## Crystals of space group I4/mmm that contain beryllium: lattice parameter c and elastic constant C33

Below you will find 6 crystals of space group I4/mmm that contain beryllium, each with its lattice parameter c and elastic constant C33 as calculated in UPET with PET-OMat-S.

\begin{tabular}{lrr}
\hline
crystal & c (Å) & C33 (GPa) \\
\hline
Be12Co & 4.090 & 292.26 \\
TaBe12 & 4.225 & 271.09 \\
HfBe12 & 4.232 & 254.52 \\
Be12Pt & 4.168 & 283.97 \\
ZrBe12 & 4.237 & 243.17 \\
Be12Ni & 4.118 & 270.92 \\
\hline
\end{tabular}

The elastic constant C33 is highest for Be12Co (292.26 GPa) and lowest for ZrBe12 (243.17 GPa). The elastic constant C33 and the lattice parameter c mostly move in opposite directions here, with a higher elastic constant C33 usually meaning a smaller lattice parameter c. The tendency does not hold for TaBe12 and Be12Ni. Although TaBe12 has a higher elastic constant C33 (271.09 GPa against 270.92 GPa), its lattice parameter c (4.225 Å) is larger than that of Be12Ni (4.118 Å).